Volume per atom and density of crystals of space group Imm2

The volume per atom and density given here for 13 crystals of space group Imm2 were calculated, with PBE as the method and SIESTA as the code. The mean atomic mass is listed for reference and follows from the formula, not from any calculation.

| crystal | mean atomic mass (u) | volume per atom (Å³) | density (g/cm³) |
|---|---|---|---|
| NaLiC2 | 13.49 | 15.536 | 1.4 |
| In5AsP4 | 77.29 | 27.380 | 4.7 |
| Ga3Bi2P | 109.68 | 29.195 | 6.2 |
| RbK3Te4Se | 88.01 | 42.935 | 3.4 |
| Si5Ge | 35.51 | 21.305 | 2.8 |
| YScAlN3 | 33.81 | 11.829 | 4.7 |
| Si4Ge5Sn | 59.42 | 23.948 | 4.1 |
| BaZrSi2Ge2 | 71.66 | 22.837 | 5.2 |
| Co2Ni2RuSi10 | 41.14 | 13.612 | 5.0 |
| AlIn2N3 | 49.77 | 14.230 | 5.8 |
| Ti2MoCN2 | 38.62 | 10.009 | 6.4 |
| ScPb2BiO6 | 76.43 | 15.402 | 8.2 |
| Ga3As2P | 65.00 | 23.107 | 4.7 |

As a rule, the mean atomic mass tends to be higher where the volume per atom is larger. Against the tendency, the mean atomic mass of NaLiC2 is lower than that of Co2Ni2RuSi10 (13.49 u against 41.14 u), even though NaLiC2 has the larger volume per atom (15.536 Å³ against 13.612 Å³). Averaged over the 3 crystals that contain nitrogen, the volume per atom is 12.023 Å³. For the rest it is 23.526 Å³.